# Results for point defects in crystals that contain niobium: substitution energy and change in volume per atom

For 13 point defects in crystals that contain niobium we calculated substitution energy and change in volume per atom with SevenNet-l3i5, using SevenNet 0.13.0, and collected the results in the table.

```
crystal     crystal structure                      defect  substitution energy (eV)  change in volume (%)
TaNb2C3                  P2/m  Bi-doped, cell of 24 atoms                      7.64                 3.596
TaNbN                    P31m   C-doped, cell of 27 atoms                      1.59                 0.484
NbPbO3       cubic perovskite  Al-doped, cell of 40 atoms                      0.93                −0.402
Nb3B2                  P4/mbm   W-doped, cell of 30 atoms                      0.70                −0.601
NbAl6W                   Cmmm  Zn-doped, cell of 32 atoms                      0.52                −0.075
Nb3Si                   Pm-3n  Ge-doped, cell of 32 atoms                      0.31                 0.374
TiNbCo4                 F-43m  Mo-doped, cell of 24 atoms                      0.30                −0.641
NbAl6Mo                P4/mmm  Si-doped, cell of 32 atoms                      0.00                −0.315
NbCo3                P6_3/mmc  Ti-doped, cell of 24 atoms                     −0.40                −0.560
SrNbRu2Si2               P4mm  Zr-doped, cell of 24 atoms                     −0.72                 0.703
Ti4NbN5                  C2/m   O-doped, cell of 30 atoms                     −1.16                 0.562
Zr3Hf2NbN6               P2/m   O-doped, cell of 24 atoms                     −1.19                 0.174
TaNbC2                  P-6m2   O-doped, cell of 32 atoms                     −1.63                −0.862
```

Sorting the crystals by change in volume per atom leaves the substitution energies without a clear trend. Averaged over the 3 crystals that contain tantalum, the substitution energy is 2.53 eV, against −0.07 eV for the rest.